Table of crystals that contain gallium with computed minimum direct gaps

For 15 crystals that contain gallium, we calculated minimum direct gaps with PBE0 as implemented in VASP, and the results are collected below. Before these calculations, the crystal structures were relaxed with a different method, PBEsol. The formula alone gives the mean atomic mass, so that column does not depend on the calculations.

| crystal | structure | mean atomic mass (u) | minimum direct gap (eV) |
|---|---|---|---|
| Sc3GaO6 | R3 | 30 | 7.09 |
| AlGaB2N4 | Cm | 22 | 6.10 |
| ScGa3O6 | R3 | 35 | 5.86 |
| Al2GaN3 | P3m1 | 28 | 5.04 |
| ScGa2InO6 | P-3m1 | 40 | 4.70 |
| ScGaCu2O4 | P-3m1 | 38 | 4.45 |
| ScGaN2 | P3m1 | 36 | 4.23 |
| MgScGaSnN4 | Pm | 39 | 3.18 |
| Ga3InP4 | P-4m2 | 56 | 2.93 |
| Ga3AsP2 | I-4m2 | 58 | 2.88 |
| Ga2AsP | P-4m2 | 61 | 2.68 |
| Sc2AlGaN4 | Imm2 | 30 | 2.59 |
| GaInP2 | R3m | 62 | 2.26 |
| Ga5SbAs2P2 | I-4m2 | 68 | 2.00 |
| Al3GaSb2As2 | R3m | 68 | 1.20 |

For the minimum direct gap, the extremes are Sc3GaO6 (7.09 eV) and Al3GaSb2As2 (1.20 eV). There is a clear tendency in the table for a higher mean atomic mass to come with a smaller minimum direct gap. The tendency does not hold for ScGa2InO6 compared with Sc2AlGaN4. Although the mean atomic mass of ScGa2InO6 is higher, at 40 u against 30 u, its minimum direct gap of 4.70 eV is larger than the 2.59 eV of Sc2AlGaN4. A mean minimum direct gap of 5.53 eV holds for the 4 crystals that contain oxygen, while the rest average 3.19 eV.